Crystals of space group I4/mmm, calculated density of states near the Fermi level, lattice parameter a and minimum optical phonon frequency

Listed below are the density of states near the Fermi level, lattice parameter a and minimum optical phonon frequency of 7 crystals of space group I4/mmm. All values were obtained from calculations with revPBE in SIESTA 5.4.2.

```json
[
  {"crystal": "Al2Mo", "DOS within 0.2 eV of the Fermi level (states/eV per atom)": 0.95, "a (Å)": 3.25, "min. optical phonon at Γ (cm⁻¹)": 239},
  {"crystal": "TiH2", "DOS within 0.2 eV of the Fermi level (states/eV per atom)": 0.52, "a (Å)": 3.19, "min. optical phonon at Γ (cm⁻¹)": 1078},
  {"crystal": "LaAl4", "DOS within 0.2 eV of the Fermi level (states/eV per atom)": 0.50, "a (Å)": 4.36, "min. optical phonon at Γ (cm⁻¹)": 111},
  {"crystal": "BaRu2Bi2", "DOS within 0.2 eV of the Fermi level (states/eV per atom)": 0.41, "a (Å)": 4.69, "min. optical phonon at Γ (cm⁻¹)": 52},
  {"crystal": "ScAu2", "DOS within 0.2 eV of the Fermi level (states/eV per atom)": 0.37, "a (Å)": 3.55, "min. optical phonon at Γ (cm⁻¹)": 96},
  {"crystal": "Hf2Au", "DOS within 0.2 eV of the Fermi level (states/eV per atom)": 0.36, "a (Å)": 3.25, "min. optical phonon at Γ (cm⁻¹)": 87},
  {"crystal": "BaAl4", "DOS within 0.2 eV of the Fermi level (states/eV per atom)": 0.26, "a (Å)": 4.60, "min. optical phonon at Γ (cm⁻¹)": 76}
]
```

As a rule, the crystals with the higher minimum optical phonon frequency are also those with the higher density of states near the Fermi level. Hf2Au and BaRu2Bi2 run against this tendency. Although Hf2Au has the higher minimum optical phonon frequency (87 cm⁻¹, compared with 52 cm⁻¹ for BaRu2Bi2), its density of states near the Fermi level of 0.36 states/eV per atom is lower than the 0.41 states/eV per atom of BaRu2Bi2. The lowest density of states near the Fermi level is obtained for BaAl4, with 0.26 states/eV per atom, and the highest for Al2Mo, with 0.95 states/eV per atom.